**Computed density of states near the Fermi level, degree of spin polarisation near the Fermi level and net spin moment per atom for crystals that contain antimony**

Below are 16 crystals that contain antimony with their density of states near the Fermi level, degree of spin polarisation near the Fermi level and net spin moment per atom. We computed them with PBEsol, using FLEUR. Geometries were taken from an earlier relaxation with PBE.

```
crystal                DOS within 0.2 eV of the Fermi level (states/eV per atom)  degree of spin polarisation (%)  net moment per atom (μB)
MnNiSb (half-Heusler)                                                      0.255                             94.9                      1.33
MnPtSb (half-Heusler)                                                      0.315                             65.2                      1.35
MnCoSb2As2 (Pm)                                                            0.462                             33.6                      0.33
MnAuSb (half-Heusler)                                                      0.469                             33.8                      1.54
BaCrSb2 (I4/mmm)                                                           0.531                             70.9                      0.99
Mn2PbSb (P-6m2)                                                            0.545                             10.5                      1.62
MnSb (NiAs type)                                                           0.625                              8.9                      1.57
NbMnSb2 (P-3m1)                                                            0.633                             29.9                      0.88
LaMnSbO (P4/nmm)                                                           0.662                             11.1                      0.90
CrWSb2 (P-6m2)                                                             0.670                              1.1                      0.68
TiMnSb2 (P-3m1)                                                            0.759                             11.0                      0.92
BaMnSb2 (I4/mmm)                                                           0.789                             20.8                      1.05
Fe2Sb (P4/nmm)                                                             0.819                             31.8                      1.60
VMnSb2 (P-3m1)                                                             0.919                             36.5                      1.12
Co6PbSb (P4/mmm)                                                           1.651                             78.4                      0.68
PrNi2Sb2 (I4/mmm)                                                          3.191                             85.5                      0.45
```

In this set, the net spin moment per atom does not follow the degree of spin polarisation near the Fermi level in any clear way.